Table of densities of states near the Fermi level, crystals of space group P6/mmm

Calculations with WC in FLEUR gave densities of states near the Fermi level for 15 crystals of space group P6/mmm. The results are listed below. Before these calculations, the structures had been relaxed with PBEsol. Unlike the other values, the mean atomic mass is fixed by the formula.

| crystal | DOS within 0.2 eV of the Fermi level (states/eV per atom) | mean atomic mass (u) |
|---|---|---|
| HfB2 | 0.10 | 67 |
| ZrB2 | 0.10 | 38 |
| AlB2 | 0.12 | 16 |
| TiB2 | 0.13 | 23 |
| Li2Pd | 0.24 | 40 |
| TaB2 | 0.32 | 68 |
| SrZn5 | 0.38 | 69 |
| VB2 | 0.39 | 24 |
| CaCu5 | 0.42 | 60 |
| NbC2 | 0.45 | 39 |
| CoSb | 0.75 | 90 |
| CdCo | 0.75 | 86 |
| SrPd5 | 0.90 | 103 |
| GdFe5 | 0.94 | 73 |
| YAl2Ru3 | 1.26 | 74 |

Crystals with a higher density of states near the Fermi level mostly have a higher mean atomic mass as well. Compare VB2 and HfB2. For VB2, the density of states near the Fermi level is 0.39 states/eV per atom, for HfB2 it is 0.10 states/eV per atom. So the density of states near the Fermi level of VB2 is higher. But the mean atomic mass of VB2, 24 u, is lower than that of HfB2, 67 u. The mean density of states near the Fermi level is 0.19 states/eV per atom for the 6 crystals that contain boron. It is 0.68 states/eV per atom for the rest.